# Table of band gap, ionisation energy and electron affinity: films with (110) faces

Below are band gap, ionisation energy and electron affinity of 10 films with (110) faces, all computed with vdW-DF-cx in SIESTA.

\begin{tabular}{lrrrrr}
\hline
crystal & crystal structure & film & band gap (eV) & ionisation energy (eV) & electron affinity (eV) \\
\hline
Li2O(110) & antifluorite & 13.1 Å & 3.6 & 4.7 & 1.1 \\
CaTe(110) & – & 9 Å, Ca at the surface & 1.8 & 4.2 & 2.4 \\
LiAlF4(110) & P-43m & 11.7 Å & 6.5 & 9.5 & 3.0 \\
SiGe(110) & zinc blende & 7.9 Å, H-capped & 1.3 & 4.6 & 3.3 \\
GaBi(110) & zinc blende & 4.5 Å & 0.7 & 4.2 & 3.6 \\
Si(110) & diamond & 11.5 Å, H-capped & 1.0 & 4.8 & 3.8 \\
CaMgTe2(110) & – & 9 Å, Mg at the surface & 0.9 & 4.9 & 4.0 \\
AgCl(110) & – & 10 Å, Ag at the surface & 1.0 & 5.4 & 4.4 \\
ZnSnP2(110) & I-42d & 7.9 Å & 0.7 & 5.1 & 4.4 \\
Cu2Ag3Cl5(110) & – & 10 Å, Cu at the surface & 0.8 & 5.6 & 4.9 \\
\hline
\end{tabular}

As band gap rises, electron affinity mostly falls. Compare AgCl(110) with GaBi(110). With 1.0 eV, AgCl(110) has the larger band gap (against 0.7 eV), yet its electron affinity of 4.4 eV is larger than the 3.6 eV of GaBi(110).